Using VASP and r2SCAN, we determined the band gap, formation energy and lattice parameter a of 6 crystals of space group P4_2/mnm that contain iron. The table summarizes these results.

| crystal | band gap (eV) | formation energy (eV/atom) | a (Å) |
|---|---|---|---|
| Ga3Fe | 0.60 | −0.115 | 6.186 |
| Fe2TeO6 | 0.46 | −1.441 | 4.627 |
| In3Fe | 0.37 | 0.136 | 6.825 |
| Fe2TeSe6 | 0.00 | −0.007 | 6.010 |
| Tl3Fe | 0.00 | 0.284 | 7.069 |
| Fe2TeS6 | 0.00 | −0.061 | 5.698 |

The data showed a general tendency for the lattice parameter a to be larger where the formation energy was higher. The tendency did not hold for Fe2TeSe6 compared with Ga3Fe: with a higher formation energy (−0.007 eV/atom against −0.115 eV/atom), Fe2TeSe6 had a smaller lattice parameter a, 6.010 Å against 6.186 Å.